**Volume per atom and formation energy for a set of crystals of space group Immm that contain oxygen**

This table holds 15 crystals of space group Immm that contain oxygen. Each row gives the volume per atom and formation energy, calculated with SevenNet-l3i5 in SevenNet 0.13.0.

| crystal | volume per atom (Å³) | formation energy (eV/atom) |
|---|---|---|
| HfSi3O8 | 9.2 | −2.685 |
| Mg4ZnO5 | 9.8 | −2.424 |
| Ti2SiGeO8 | 9.8 | −2.540 |
| ZrHf2Si4SnO16 | 10.4 | −2.651 |
| Hf2TiO6 | 10.4 | −3.213 |
| ZrSi2SnO8 | 10.4 | −2.377 |
| HfGe3O8 | 10.5 | −2.027 |
| SiGeSn2O8 | 10.6 | −1.782 |
| Ir3RuO8 | 10.9 | −0.846 |
| Zr4GeO10 | 11.0 | −2.804 |
| Mg2CdO3 | 11.1 | −2.070 |
| Zr2HfO6 | 11.2 | −3.340 |
| Ca2Hf4ZnSnO12 | 12.9 | −2.956 |
| Sr2PdO3 | 15.6 | −2.050 |
| RbO | 23.4 | −1.011 |

Ir3RuO8 has the highest formation energy in the table, at −0.846 eV/atom. Zr2HfO6 has the lowest, at −3.340 eV/atom. In this table the volume per atom and the formation energy show no clear relation. The volume per atom of Ir3RuO8 is 10.9 Å³. The volume per atom of Zr4GeO10 is 11.0 Å³, nearly the same. Yet the formation energy is −0.846 eV/atom for Ir3RuO8 and −2.804 eV/atom for Zr4GeO10. The 6 crystals that contain hafnium have a mean formation energy of −2.812 eV/atom. The others have a mean of −1.989 eV/atom.